**Films with (10-10) faces, calculated surface energy and mean nearest-neighbour distance**

For 7 films with (10-10) faces, surface energy and mean nearest-neighbour distance were calculated with SevenNet-l3i5 using SevenNet 0.13.0. The results are listed below.

| crystal | crystal structure | film | surface energy (J/m²) | mean nearest-neighbour distance (Å) |
|---|---|---|---|---|
| Cu(10-10) | hcp | 6.6 Å | 1.4 | 2.4953 |
| Ag2Pd7(10-10) | P-31m | 8.3 Å | 1.3 | 2.7053 |
| Ni(10-10) | hcp | 8.6 Å | 2.1 | 2.4608 |
| YGaPt(10-10) | P-62m | 18.9 Å | 1.1 | 2.7714 |
| AlNi(10-10) | R-3m | 7.1 Å | 1.5 | 2.4192 |
| Nb2CN(10-10) | P-3m1 | 10.4 Å | 2.2 | 2.1772 |
| Lu(10-10) | hcp | 12.2 Å | 0.7 | 3.4002 |

Surface energy and mean nearest-neighbour distance tend to move in opposite directions: where surface energy is higher, mean nearest-neighbour distance is usually smaller. Ni(10-10) and AlNi(10-10) run against this tendency. Ni(10-10) has the higher surface energy, 2.1 J/m² against 1.5 J/m², yet its mean nearest-neighbour distance is larger: 2.4608 Å against 2.4192 Å. At the top of the surface energy range is Nb2CN(10-10) with 2.2 J/m². At the bottom is Lu(10-10) with 0.7 J/m².